### A look at formation energy, lattice parameter b and volume per atom in crystals of space group P2_1/c

For 6 crystals of space group P2_1/c, we calculated the formation energy, lattice parameter b and volume per atom. The calculations used PBEsol and were carried out in ABINIT 10.8.3.

| crystal | formation energy (eV/atom) | b (Å) | volume per atom (Å³) |
|---|---|---|---|
| HfO2 | −3.6305 | 5.15 | 11.3 |
| TcO2 | −1.5656 | 4.75 | 10.4 |
| SnSiO4 | −2.1572 | 4.55 | 9.8 |
| Ag2Te | −0.0287 | 4.41 | 21.9 |
| LiBO2 | −2.4254 | 4.36 | 9.3 |
| SiGeO4 | −2.2542 | 4.31 | 8.6 |

At the top of the volume per atom scale sits Ag2Te, with 21.9 Å³. At the bottom sits SiGeO4, with 8.6 Å³. As a rule, the volume per atom is larger where the lattice parameter b is larger. Compare TcO2 with Ag2Te. The lattice parameter b is 4.75 Å for TcO2 and 4.41 Å for Ag2Te. The volume per atom is 10.4 Å³ for TcO2 and 21.9 Å³ for Ag2Te. So TcO2 has the larger lattice parameter b but the smaller volume per atom.